**Crystals that contain sulfur: shear modulus, elastic constant C13 and elastic constant C11**

This table brings together 15 crystals that contain sulfur and reports their shear modulus, elastic constant C13 and elastic constant C11, which we compute with PET-MAD-S 1.6 in UPET.

```
crystal      structure  shear modulus (GPa)  C13 (GPa)  C11 (GPa)
CsRbSI3Br3         R3m                    6       5.54       20.5
Cd2HgSeS2         P3m1                   15      39.29       76.3
MgHgS2            P3m1                   16      39.16       78.7
Cu5SeS4            R3m                   21      72.84      116.3
CdSn3S4           R-3m                   23      48.64       84.8
Zn5Cd3S8          P3m1                   24      44.87       98.8
Sn2Pb3Se3S2       R-3m                   25      40.48       82.1
HgPbS2          P4/mmm                   25      38.55       95.5
Sn3SeS2          P-3m1                   27      41.67       88.5
TiSn3S8           R-3m                   28      23.00       87.7
ZnSnSeS         P4/mmm                   29      33.04      111.3
Hf2SeSCl4       P4/mmm                   31      18.50      120.4
Zn2SeS            P3m1                   32      38.09      112.8
ReWS6           P4/mmm                   39      54.64      290.8
Be4CdS5            R3m                   48      39.73      145.0
```

CsRbSI3Br3 has the lowest shear modulus of the set and Be4CdS5 the highest, with 6 GPa and 48 GPa. The table shows a tendency for the shear modulus to increase along with the elastic constant C11. Compare Cu5SeS4 with TiSn3S8: the elastic constant C11 of Cu5SeS4, 116.3 GPa, exceeds that of TiSn3S8, 87.7 GPa, yet the shear modulus of Cu5SeS4, 21 GPa, is lower than the 28 GPa of TiSn3S8.